On the change in volume per atom and distance to the site's neighbours of iron-doped crystals

For 11 iron-doped crystals we list here the change in volume per atom and distance to the site's neighbours, which were obtained from calculations with PBEsol, carried out in GPAW 26.7.0.

| crystal | crystal structure | defect | change in volume (%) | mean distance to neighbours (Å) |
|---|---|---|---|---|
| CrF3 | R-3c | Fe-doped, cell of 32 atoms | 1.58 | 1.944 |
| MgZnO2 | P3m1 | Fe-doped, cell of 36 atoms | 0.35 | 1.968 |
| RbMnF3 | cubic perovskite | Fe-doped, cell of 40 atoms | −0.70 | 2.085 |
| MnZnS2 | P3m1 | Fe-doped, cell of 36 atoms | −0.97 | 2.312 |
| Ga5InAs6 | Pmm2 | Fe-doped, cell of 24 atoms | −0.94 | 2.378 |
| AlGa2As3 | Imm2 | Fe-doped, cell of 30 atoms | −0.53 | 2.389 |
| Ga3AlAs4 | Pm | Fe-doped, cell of 32 atoms | −0.43 | 2.394 |
| GaAs | I-4m2 | Fe-doped, +3% biaxial strain in the (001) plane, cell of 32 atoms | −0.68 | 2.396 |
| LiPd2Sn | Heusler | Fe-doped, cell of 32 atoms | −0.65 | 2.670 |
| Zr2Rh | I4/mcm | Fe-doped, cell of 24 atoms | −0.69 | 2.720 |
| Al2Ru | I4/mmm | Fe-doped, −0.5% biaxial strain in the (001) plane, cell of 27 atoms | −0.39 | 2.755 |

No clear connection between the change in volume per atom and the distance to the site's neighbours can be made out in this table. Although the change in volume per atom of Fe-doped RbMnF3 (−0.70 %) is close to that of Fe-doped Zr2Rh (−0.69 %), the two are clearly apart in distance to the site's neighbours, with 2.085 Å against 2.720 Å. Of the crystals listed, Fe-doped Al2Ru has the largest distance to the site's neighbours, 2.755 Å, and Fe-doped CrF3 the smallest, at 1.944 Å.